For 13 crystals of space group P6_3/mmc that contain carbon I computed the Poisson's ratio, elastic constant C13, lattice parameter a and Young's modulus with PBEsol. The calculations were carried out in the unnamed plane-wave code, and the table summarizes the results.

\begin{tabular}{lrrrr}
\hline
crystal & Poisson's ratio & C13 (GPa) & a (Å) & Young's modulus (GPa) \\
\hline
V4SiC3 & 0.2416 & 167.44 & 2.90 & 400.4 \\
Ta2Al3C4 & 0.2198 & 122.87 & 3.27 & 378.2 \\
Nb3Al3C5 & 0.2296 & 148.23 & 3.24 & 378.1 \\
Ti2Al3C4 & 0.2044 & 93.18 & 3.23 & 360.0 \\
Nb3AlC2 & 0.2212 & 133.75 & 3.10 & 357.4 \\
Ti3GaC2 & 0.1906 & 79.85 & 3.06 & 322.0 \\
Nb2RuC & 0.3495 & 166.31 & 3.05 & 232.5 \\
Zr2GaC & 0.2243 & 73.41 & 3.30 & 227.8 \\
Zr2InC & 0.2193 & 65.21 & 3.33 & 217.2 \\
Nb2SbC & 0.3126 & 157.12 & 3.32 & 213.2 \\
Ti2RuC & 0.3441 & 137.87 & 2.96 & 207.5 \\
Zr2TlC & 0.2349 & 64.50 & 3.35 & 204.2 \\
Zr2HfC & 0.2522 & 66.96 & 3.25 & 193.3 \\
\hline
\end{tabular}

Of the crystals in the table, V4SiC3 has the highest elastic constant C13, 167.44 GPa, and Zr2TlC has the lowest, 64.50 GPa. I observe a general tendency for the elastic constant C13 to be lower in crystals whose lattice parameter a is larger, with some exceptions. The trend breaks down for Nb2SbC relative to Ti3GaC2. Its lattice parameter a is larger, at 3.32 Å against 3.06 Å, but its elastic constant C13 is higher, at 157.12 GPa against 79.85 GPa. Along Zr2GaC 73.41 GPa, Zr2InC 65.21 GPa, Zr2TlC 64.50 GPa, where one element descends its group, each step brings a drop in the elastic constant C13. Splitting the table, the 4 crystals that contain zirconium average 67.52 GPa in elastic constant C13, while the others average 134.07 GPa. A similar lattice parameter a does not imply a similar elastic constant C13 here. The lattice parameter a of Nb3Al3C5 is 3.24 Å and that of Ti2Al3C4 is 3.23 Å, but their elastic constants C13 are 148.23 GPa and 93.18 GPa.